## Table of maximum zone-centre phonon frequency without LO shift, volume per atom and elastic constant C11 across crystals that contain mercury

The following table gives calculated maximum zone-centre phonon frequency without LO shift, volume per atom and elastic constant C11 for 14 crystals that contain mercury. The calculations used MACE-MPA-0 and were carried out in MACE 0.3.16.

```
crystal,structure,"max. phonon at Γ, no LO shift (cm⁻¹)",volume per atom (Å³),C11 (GPa)
NaHgAs3O6,R3,772,18.98,17.7
Be2HgS3,P6_3mc,595,17.94,102.8
ZrHgN2,R-3m,527,13.69,252.8
Ag2HgO2,I4/mmm,494,16.47,90.4
Li2HgSiSe4,I-42m,391,24.71,46.4
Mg2HgS3,P6_3mc,362,24.54,78.5
Li4HgP2,R-3m,356,19.24,76.9
Cd4HgS5,R3m,273,26.48,77.1
CdHg4TeS4,R3m,254,28.84,61.0
HgPbS2,P-4m2,217,31.60,43.9
Ag2Hg,P6/mmm,133,19.57,91.2
Hg2SbBr,P3m1,105,32.31,18.3
SrHg,CsCl type,76,32.79,45.6
Hg2Sn,antifluorite,59,29.65,29.4
```

Sorting by elastic constant C11 and by volume per atom gives broadly opposite orders, since crystals with a higher elastic constant C11 tend to have a smaller volume per atom. CdHg4TeS4 and NaHgAs3O6 go against this tendency. The elastic constant C11 of CdHg4TeS4 (61.0 GPa) is higher than that of NaHgAs3O6 (17.7 GPa), yet its volume per atom (28.84 Å³) is larger than the volume per atom of NaHgAs3O6 (18.98 Å³). The elastic constant C11 spans a range from 17.7 GPa for NaHgAs3O6 up to 252.8 GPa for ZrHgN2. These results do not establish that each crystal can be made. Some of them exist only as calculated structures.